**Maximum shift of a host atom and gap between filled and empty levels of point defects in crystals that contain germanium**

What follows are the calculated maximum shift of a host atom and gap between filled and empty levels of 8 point defects in crystals that contain germanium. The method was r2SCAN, and the program was VASP.

\begin{tabular}{lrrrr}
\hline
crystal & crystal structure & defect & max. shift of a host atom (Å) & gap between filled and empty levels (eV) \\
\hline
SiGeO4 & Pnc2 & Ge-on-Si antisite, cell of 24 atoms & 0.08 & 4.128 \\
Mg2SiGeO6 & Cm & Mg vacancy (4-fold site), cell of 29 atoms & 0.71 & 1.146 \\
SiGe5N8 & Pm & Ge vacancy (site 1 of 5), cell of 27 atoms & 0.30 & 0.563 \\
CrGeTe3 & – & Te vacancy, sheet, cell of 29 atoms & 0.56 & 0.112 \\
GeSn2Te2Se & P3m1 & O interstitial, cell of 25 atoms & 1.01 & 0.040 \\
ZnGeN2 & R3m & Ge-on-Zn antisite, cell of 28 atoms & 0.11 & 0.000 \\
Si3Ge4Sn & P-43m & Ge vacancy, cell of 31 atoms & 1.55 & 0.000 \\
ZnGeP2 & I-42d & Ge-on-Zn antisite, cell of 32 atoms & 0.03 & 0.000 \\
\hline
\end{tabular}

Split the table in two. The 4 crystals that contain silicon average 1.459 eV in gap between filled and empty levels, and the remaining ones average 0.038 eV. Sorting the crystals by maximum shift of a host atom does not sort them by gap between filled and empty levels in any recognisable way.